**A table of density and lattice parameter a for crystals of the Cu3Au type**

For 14 crystals of the Cu3Au type, the density and lattice parameter a were calculated with PBEsol+D3(BJ)+ATM in GPAW, and the table gathers the results. The mean atomic mass is not a calculated result. It follows directly from the chemical formula.

```
crystal  mean atomic mass (u)  density (g/cm³)  a (Å)
Fe3Ge                    60.0              8.7  3.573
Ti3Nb                    59.1              6.0  4.021
NiPt3                   161.0             19.4  3.805
AlCu3                    54.4              7.7  3.603
Rh3Ir                   125.2             15.4  3.776
CoPd3                    94.5             11.7  3.774
Co3W                     90.2             13.6  3.530
Ag3Au                   130.1             13.3  4.023
In3Sb                   116.6              7.7  4.645
NbRu3                    99.0             11.8  3.823
Ti3Sn                    65.6              6.5  4.059
Au3Pd                   174.3             17.9  4.016
Pt3Sn                   176.0             18.6  3.974
AlCo3                    50.9              7.9  3.506
```

At the top stands NiPt3, whose density of 19.4 g/cm³ is the highest in the table. At the other end lies Ti3Nb, at 6.0 g/cm³. Crystals with a higher density tend to have a higher mean atomic mass as well. The rule does not hold for every pair. Co3W has a higher density than In3Sb (13.6 g/cm³ against 7.7 g/cm³), yet a lower mean atomic mass (90.2 u against 116.6 u). In3Sb has heavier atoms than Co3W, yet it is the less dense crystal. The explanation lies in the volume per atom, 25.1 Å³ for In3Sb and 11.0 Å³ for Co3W. Dividing the mean atomic mass by this larger volume gives In3Sb the lower density.